Computed volume per atom, density and Fermi velocity for elemental crystals

This table gathers 7 elemental crystals and gives the volume per atom, density and Fermi velocity of each, as SG4 predicts them in VASP 6.6.1.

```
crystal        volume per atom (Å³)  density (g/cm³)  mean Fermi velocity (×10⁵ m/s)
Ti (hcp)                       16.8             4.74                             2.6
Mo (bcc)                       15.3            10.38                             8.0
Pd (hcp)                       14.6            12.12                             2.5
Ti (P6/mmm)                    16.5             4.81                             2.3
Pd (fcc)                       14.5            12.16                             3.0
Pd (R-3m)                      14.6            12.14                             2.4
Sn (I4_1/amd)                  26.6             7.42                            13.1
```

The table shows an opposing tendency: a larger volume per atom usually goes with a lower density. With a volume per atom of 26.6 Å³, Sn outranks Ti (hcp) at 16.8 Å³. Its density, however, comes out higher: 7.42 g/cm³ for Sn against 4.74 g/cm³ for Ti (hcp).

Although its atoms take up more room, Sn is denser than Ti (hcp). Density equals mean atomic mass over volume per atom, and the mean atomic mass of Sn is 118.7 u, compared with 47.9 u for Ti (hcp). That heavier mass explains the difference. Between Ti (hcp), at 4.74 g/cm³, and Pd (fcc), at 12.16 g/cm³, lie the densities of all the other crystals.